# Point defects in crystals that contain gallium: outward shift of the neighbours, maximum shift of a host atom and gap between filled and empty levels

We ran PBE in the unnamed plane-wave code on 11 point defects in crystals that contain gallium. What came out is the outward shift of the neighbours, maximum shift of a host atom and gap between filled and empty levels you see in the table.

| crystal | crystal structure | defect | mean outward shift of neighbours (Å) | max. shift of a host atom (Å) | gap between filled and empty levels (eV) |
|---|---|---|---|---|---|
| Ga3InCd2O8 | R-3m | Ga-on-Cd antisite, cell of 28 atoms | −0.216 | 0.3 | 0.00 |
| GaBO3 | R-3c | Ga vacancy, cell of 39 atoms | 0.141 | 0.2 | 0.00 |
| GaInN2 | Cm | Ga vacancy (site 2 of 3), cell of 35 atoms | 0.298 | 0.3 | 0.00 |
| ScGa3C3 | P6_3/mmc | Ga vacancy (4-fold site), cell of 55 atoms | 0.083 | 0.3 | 0.00 |
| Ga3In2Sb5 | R3m | Sb vacancy (site 2 of 5), cell of 29 atoms | −0.378 | 0.6 | 0.00 |
| GaIn2B3P3N3 | P31m | Ga-on-In antisite, cell of 36 atoms | −0.129 | 0.1 | 0.04 |
| Al4GaP5 | Imm2 | P-on-Al antisite (site 2 of 2), cell of 30 atoms | 0.040 | 0.1 | 0.21 |
| Ga5InAsP5 | P3m1 | As-on-In antisite, cell of 48 atoms | 0.009 | 0.1 | 0.31 |
| AlGa2As3 | I-4m2 | Al-on-Ga antisite, cell of 54 atoms | −0.007 | 0.0 | 0.69 |
| Al2Ga3InN6 | Cm | Al-on-Ga antisite (site 1 of 3), cell of 36 atoms | −0.054 | 0.1 | 1.76 |
| AlGaO3 | R32 | Ga-on-Al antisite, cell of 40 atoms | 0.055 | 0.1 | 3.67 |

Mean gap between filled and empty levels: 1.58 eV for the 4 crystals that contain aluminium, 0.05 eV for the others. Put the maximum shift of a host atom next to the gap between filled and empty levels. Mostly, when one goes up, the other goes down. The trend isn't perfect. Compare the Ga-on-Al antisite in AlGaO3 with the Al-on-Ga antisite in AlGa2As3. Maximum shift of a host atom: 0.1 Å and 0.0 Å. Gap between filled and empty levels: 3.67 eV and 0.69 eV. So the Ga-on-Al antisite in AlGaO3 has the larger maximum shift of a host atom, but its gap between filled and empty levels is larger.